We ran MACE-MPA-0 in MACE on 9 crystals that contain lithium. What came out is the elastic constant C12, minimum optical phonon frequency and density you see in the table. The mean atomic mass isn't a calculated result. It follows straight from the formula.

| crystal | structure | C12 (GPa) | min. optical phonon at Γ (cm⁻¹) | mean atomic mass (u) | density (g/cm³) |
|---|---|---|---|---|---|
| NaLi7O4 | R-3m | 42 | -80 | 11.30 | 1.4 |
| LiLa2ZnTl2 | P-6m2 | 29 | -48 | 126.48 | 8.0 |
| LiTlSnAs2 | P-4m2 | 20 | 42 | 95.97 | 5.1 |
| LiCuBi2S6 | R3 | 48 | 56 | 68.08 | 5.2 |
| LiAgIr2O6 | R3 | 138 | 73 | 59.52 | 9.0 |
| LiPt3 | Cu3Au type | 137 | 98 | 148.05 | 17.1 |
| LiMg2InS4 | I-42m | 39 | 104 | 37.33 | 2.7 |
| Li3Zn | Fm-3m | 18 | 155 | 21.55 | 2.1 |
| LiAgO | P4/mmm | 22 | 156 | 43.60 | 5.9 |

For the minimum optical phonon frequency, the two ends are LiAgO at 156 cm⁻¹ and NaLi7O4 at -80 cm⁻¹. Compare the elastic constant C12 with the minimum optical phonon frequency. There's no clear pattern in this table. Let's read the phonon table. Any frequency below zero is an imaginary frequency. When one shows up, this form of the structure is not stable.